### Density of states near the Fermi level, volume per atom and formation energy of crystals of space group Pmm2 that contain molybdenum, as calculated

The table below lists 14 crystals of space group Pmm2 that contain molybdenum with their density of states near the Fermi level, volume per atom and formation energy. All of these values come from PBEsol calculations run in the unnamed code. One caution: from calculations like these we cannot tell whether all of these crystals can be made, and some of them exist only on paper.

```
crystal     DOS within 0.2 eV of the Fermi level (states/eV per atom)  volume per atom (Å³)  formation energy (eV/atom)
CuPtMo2                                                          0.59                14.206                     -0.0745
PtRhMo2                                                          0.57                14.548                     -0.3098
CuIrWMo                                                          0.66                14.093                     -0.0307
VMoN2                                                            0.47                 9.139                     -0.9610
HfTi2MoN4                                                        0.48                 9.931                     -1.4886
Hf2TaMoSi4                                                       0.43                16.118                     -0.3841
WMo                                                              0.55                15.511                     -0.0060
Nb3MoN4                                                          0.24                10.278                     -1.0783
TaV2MoSi4                                                        0.61                13.950                     -0.3509
Zr2TaMoSi4                                                       0.52                16.435                     -0.4522
TaMoN2                                                           0.38                10.271                     -0.9231
AgIrWMo                                                          0.68                15.079                      0.1658
TaWMo2P4                                                         0.43                14.485                     -0.7533
NbMoN2                                                           0.39                10.258                     -0.9311
```

- If you sort by formation energy, the volume per atom tends to climb along with it. It is a tendency, not a strict rule.
- Not every pair fits. For CuIrWMo the formation energy is -0.0307 eV/atom and for Zr2TaMoSi4 it is -0.4522 eV/atom, so CuIrWMo is ahead there. Its volume per atom, however, is smaller: 14.093 Å³ for CuIrWMo, 16.435 Å³ for Zr2TaMoSi4.
- Look also at CuPtMo2 and Hf2TaMoSi4. Here CuPtMo2 has the higher formation energy, -0.0745 eV/atom against -0.3841 eV/atom, while its volume per atom, at 14.206 Å³, is smaller than that of Hf2TaMoSi4, which is 16.118 Å³.
- Of all the crystals here, Zr2TaMoSi4 has the largest volume per atom, at 16.435 Å³, and VMoN2 has the smallest, at 9.139 Å³.
- In the series VMoN2 9.139 Å³, NbMoN2 10.258 Å³, TaMoN2 10.271 Å³ we swap one element for the next one down its group, and each swap raises the volume per atom.
- Group the crystals into those that contain nitrogen, 5 of them, and the others. The mean volume per atom is 9.975 Å³ for the first group and 14.936 Å³ for the second.